# On the densities of crystals of space group Pm-3n that contain germanium

We calculated the densities of 8 crystals of space group Pm-3n that contain germanium with PBE, running VASP 6.6.1, and the values are set out in the table below. The mean atomic mass was not a result of the calculations. It followed directly from the formula. PBE usually gives volumes slightly larger than measured, and so densities slightly too low.

| crystal | mean atomic mass (u) | density (g/cm³) |
|---|---|---|
| Ge | 73 | 6.0 |
| Si3Ge | 39 | 4.0 |
| RbSi3Ge3 | 55 | 3.8 |
| PtGe3 | 103 | 9.6 |
| Ge3S | 62 | 5.3 |
| OsGe3 | 102 | 10.4 |
| Ge3N | 58 | 5.9 |
| GeCl3 | 45 | 3.6 |

Among the crystals of the table, OsGe3 had the highest density, at 10.4 g/cm³, and GeCl3 the lowest, at 3.6 g/cm³. Where the mean atomic mass was higher, the density was mostly higher too. One exception was RbSi3Ge3: its mean atomic mass was higher than that of Si3Ge (55 u against 39 u), yet its density, 3.8 g/cm³, was lower than the 4.0 g/cm³ of Si3Ge. The heavier atoms of RbSi3Ge3 did not make it the denser crystal. Its volume per atom was 24.3 Å³, while that of Si3Ge was 16.2 Å³, and this difference in volume more than made up for the difference in mass.